# A comparison of substitution energy and change in volume per atom across point defects in crystals that contain arsenic

The following table lists 17 point defects in crystals that contain arsenic together with their substitution energy and change in volume per atom, values that were obtained from PBE calculations carried out in Quantum ESPRESSO 7.5.

```
crystal	crystal structure	defect	substitution energy (eV)	change in volume (%)
AsH4F	P6_3mc	Se-doped, cell of 36 atoms	4.471	8.2
Al4AsP3	Amm2	Pb-doped, cell of 32 atoms	2.377	2.6
Tl3AsO4	P6_3	Sn-doped, cell of 32 atoms	1.853	2.2
In6AsP5	P3m1	Se-doped, cell of 36 atoms	0.080	1.7
In4AsP3	Pm	Ge-doped, cell of 32 atoms	1.381	0.8
KCu4As2	R-3m	Zn-doped, cell of 28 atoms	0.936	0.6
BeSnAs2	R3m	Sb-doped, cell of 28 atoms	0.875	0.5
Ga3In3As4P2	C222	Si-doped, cell of 24 atoms	1.485	0.4
Al5GaAs3P3	Cm	Se-doped, cell of 24 atoms	0.388	0.3
B3AsN2	Cm	Be-doped, cell of 36 atoms	0.552	0.2
GaIn3As2P2	P-4m2	Si-doped, cell of 32 atoms	1.141	0.2
Al2AsP	R3m	Ga-doped, cell of 32 atoms	0.315	0.1
Cu4SbAs	P4mm	Ge-doped, cell of 24 atoms	0.064	-0.3
AlAs	zinc blende	P-doped, cell of 32 atoms	-0.251	-0.8
Sn4As3P	Pm-3m	Al-doped, cell of 32 atoms	-0.235	-1.6
InAs	zinc blende	Zn-doped, cell of 32 atoms	0.470	-1.7
AlGa2AsP2	Imm2	O-doped, cell of 30 atoms	-1.066	-1.7
```

On the whole, crystals with a higher substitution energy also tend to have a larger change in volume per atom, although the tendency is not without exceptions. The comparison between Si-doped GaIn3As2P2 and Se-doped In6AsP5 does not fit this picture. The substitution energy of Si-doped GaIn3As2P2 is 1.141 eV, higher than the 0.080 eV of Se-doped In6AsP5, but the change in volume per atom of Si-doped GaIn3As2P2 is smaller, at 0.2 % compared with 1.7 %. Here the defects carry no charge, and their energies are defined with respect to atoms exchanged with the pure elements.